Values of distance to the site's neighbours, change in volume per atom and maximum atomic spin moment calculated for point defects in crystals that contain selenium

Listed below are the distance to the site's neighbours, change in volume per atom and maximum atomic spin moment of 9 point defects in crystals that contain selenium, as calculated with r2SCAN+rVV10 using the unnamed code.

```
crystal     crystal structure                      defect  mean distance to neighbours (Å)  change in volume (%)  max. spin moment of an atom (μB)
Bi2SeO2                I4/mmm  Fe-doped, cell of 25 atoms                            1.980                −2.036                             3.849
HfSe2               CdI2 type  Mn-doped, cell of 27 atoms                            2.541                −1.234                             3.392
WSe2                 P6_3/mmc  Fe-doped, cell of 24 atoms                            2.475                −0.066                             2.542
MoSe2                P6_3/mmc  Co-doped, cell of 24 atoms                            2.476                −0.061                             1.847
Rh3Se8                    R-3  Ni-doped, cell of 33 atoms                            2.496                −0.280                             1.100
MgSe              zinc blende  Pt-doped, cell of 54 atoms                            2.527                −0.335                             0.916
Sb2Te2Se                 R-3m                    12.5% Ti                            2.769                −1.165                             0.841
Cu2ZnSnSe4              I-42m  Nb-doped, cell of 40 atoms                            2.485                −0.602                             0.725
InSe                 P6_3/mmc   B-doped, cell of 32 atoms                            2.272                −1.184                             0.296
```

Of the crystals listed, Fe-doped Bi2SeO2 has the largest maximum atomic spin moment (3.849 μB) and B-doped InSe the smallest maximum atomic spin moment (0.296 μB). Within this set, the maximum atomic spin moments and distances to the site's neighbours show no evident correlation.